We calculated the density of states near the Fermi level and maximum atomic spin moment of 12 crystals of space group P-6m2 at the LAK level with VASP. The values are listed in the table below. The crystal structures had previously been relaxed with PBE+D3(BJ). The mean atomic mass listed in the table is not a calculated quantity but follows directly from the chemical formula.

| crystal | DOS within 0.2 eV of the Fermi level (states/eV per atom) | max. spin moment of an atom (μB) | mean atomic mass (u) |
|---|---|---|---|
| VBi2SbI2 | 0.487 | 2.5 | 140.7 |
| TaReSe2S2 | 0.491 | 0.9 | 98.2 |
| VSbAs2I2 | 0.507 | 1.2 | 96.1 |
| VBiSe4 | 0.419 | 1.3 | 96.0 |
| TiReSe4 | 0.391 | 1.0 | 91.7 |
| ScVTe2Se2 | 0.416 | 1.4 | 84.8 |
| VSbAs2Br2 | 0.344 | 0.9 | 80.4 |
| TiReSe2S2 | 0.440 | 0.9 | 76.0 |
| MoAsF | 0.662 | 0.4 | 63.3 |
| TaFeS4 | 0.535 | 2.5 | 60.8 |
| TaMnS4 | 0.328 | 3.1 | 60.7 |
| TaVS4 | 0.372 | 1.0 | 60.0 |

The density of states near the Fermi level and the maximum atomic spin moment do not appear to be correlated in any obvious way for these crystals. Of the crystals listed, 3 contain arsenic. Their maximum atomic spin moment averages 0.8 μB, whereas the remaining crystals average 1.6 μB.

The calculations say nothing about whether all of these crystals can be made. Some of them have so far been described only on paper.